### Formation energy, mean nearest-neighbour distance and band gap of crystals of four elements

The formation energy, mean nearest-neighbour distance and band gap of 13 crystals of four elements were computed with r2SCAN in the unnamed plane-wave code. The table collects the results.

| crystal | formation energy (eV/atom) | mean nearest-neighbour distance (Å) | band gap (eV) |
|---|---|---|---|
| Sr2TaGaO6 (I4/m) | −3.0522 | 2.111 | 4.61 |
| SrHf2SnO6 (Amm2) | −3.1340 | 2.103 | 3.83 |
| TaNbP2O10 (P4mm) | −2.7410 | 1.601 | 3.71 |
| ZrSiGe2O8 (C2/m) | −2.4584 | 1.844 | 3.02 |
| Na3Y3Se5S (Cm) | −2.0294 | 2.862 | 2.34 |
| ZrTiGe2O8 (Immm) | −2.6012 | 1.924 | 1.94 |
| CsKTl2O2 (P-1) | −1.0804 | 2.493 | 1.65 |
| Ga2InBi3N6 (P3m1) | 0.3177 | 2.120 | 0.00 |
| TaNbRuC (P-6m2) | −0.4562 | 2.322 | 0.00 |
| Al2Ga4P3N3 (P3m1) | −0.5454 | 2.063 | 0.00 |
| MnFe2CoNi12 (R-3m) | −0.1213 | 2.469 | 0.00 |
| Al8Fe4Co3Ni (Pm-3m) | −0.3684 | 2.443 | 0.00 |
| Ca2AgAuSb4 (P-4m2) | −0.5523 | 3.017 | 0.00 |

Crystals with a larger band gap mostly have a lower formation energy. Sr2TaGaO6 and SrHf2SnO6 go against this tendency. The band gap of Sr2TaGaO6 is larger (4.61 eV against 3.83 eV), yet its formation energy is higher (−3.0522 eV/atom against −3.1340 eV/atom). The 6 crystals that contain oxygen have a mean band gap of 3.13 eV. The others have a mean of 0.33 eV.